For 8 crystals of three elements, mean nearest-neighbour distance and maximum zone-centre phonon frequency without LO shift were calculated with PBEsol in the unnamed code, and the table gives the results.

```
crystal   structure  mean nearest-neighbour distance (Å)  max. phonon at Γ, no LO shift (cm⁻¹)
InBN2         P-3m1                               1.5978                               1519.46
MgTiO3         C2/m                               1.8940                                836.35
Ti3CN2         C2/m                               2.1061                                662.54
LaLuO3         R-3c                               2.2099                                653.81
ZrMoSi2        R-3m                               2.5305                                364.37
Y2CdS4       spinel                               2.5880                                332.20
Zn4SeS3       P-43m                               2.3396                                310.38
Ti4Al5Ag     P4/mmm                               2.8030                                309.71
```

Broadly, mean nearest-neighbour distance falls as maximum zone-centre phonon frequency without LO shift rises. The tendency fails for ZrMoSi2 and Zn4SeS3: maximum zone-centre phonon frequency without LO shift 364.37 cm⁻¹ against 310.38 cm⁻¹, mean nearest-neighbour distance 2.5305 Å against 2.3396 Å. The crystal with the higher maximum zone-centre phonon frequency without LO shift, ZrMoSi2, has the larger mean nearest-neighbour distance. At the ends of the mean nearest-neighbour distance range stand InBN2, with 1.5978 Å, and Ti4Al5Ag, with 2.8030 Å.